# Crystals that contain silicon: mean nearest-neighbour distance and bulk modulus

This page collects the calculated mean nearest-neighbour distance and bulk modulus of 11 crystals that contain silicon, obtained with PET-OMat-S in UPET 0.3.1.

```
crystal,structure,mean nearest-neighbour distance (Å),bulk modulus (GPa)
Si3Sn4Pb,Pmm2,2.640,43.8
Ti3NbSi4,Pmmm,2.599,138.3
ZrTi2TaSi8,C222,2.577,141.0
Ti3MoSi4,Pmmm,2.570,143.4
TiPdSi2,Pmn2_1,2.556,147.0
VPtSiGe,Pm,2.486,146.0
Zr6AlSiC4,P-6m2,2.404,149.8
NiIrSi4,R-3m,2.380,157.2
CoPtRuSi6,P3m1,2.365,156.5
Si3C,Fmm2,1.946,119.0
Hf2SiGeO8,Cmm2,1.888,211.9
```

On the whole, the bulk modulus is lower where the mean nearest-neighbour distance is larger. TiPdSi2 goes against this: its mean nearest-neighbour distance is larger than that of Si3C (2.556 Å against 1.946 Å), yet its bulk modulus is higher (147.0 GPa against 119.0 GPa).